We calculated the volume per atom and density of 10 crystals of space group Cm. The method was PBE, and the program was VASP. The mean atomic mass is not a calculated result. It follows from the formula.

| crystal | volume per atom (Å³) | mean atomic mass (u) | density (g/cm³) |
|---|---|---|---|
| PbSe | 30.43 | 143.1 | 7.8 |
| PbS | 27.33 | 119.6 | 7.3 |
| MgSe | 26.90 | 51.6 | 3.2 |
| CaF | 22.17 | 29.5 | 2.2 |
| Na3TeH | 21.62 | 39.5 | 3.0 |
| Al3SiSe4 | 20.49 | 53.1 | 4.3 |
| PbO | 18.00 | 111.6 | 10.3 |
| Al3In8N12 | 14.93 | 50.8 | 5.6 |
| Sc3Al13N16 | 11.33 | 22.2 | 3.2 |
| B | 7.15 | 10.8 | 2.5 |

Crystals with a larger volume per atom mostly have a higher mean atomic mass as well. There are exceptions. PbO and CaF are a counterexample. With 22.17 Å³ against 18.00 Å³, CaF has the larger volume per atom. But its mean atomic mass is lower: 29.5 u, against 111.6 u for PbO. In the series PbO 18.00 Å³, PbS 27.33 Å³, PbSe 30.43 Å³, one element moves down its group. The volume per atom rises at each step. PbS and MgSe have nearly the same volume per atom: 27.33 Å³ and 26.90 Å³. Their mean atomic mass differs clearly, 119.6 u against 51.6 u. PBE usually gives volumes slightly larger than measured ones. So its densities are usually slightly too low.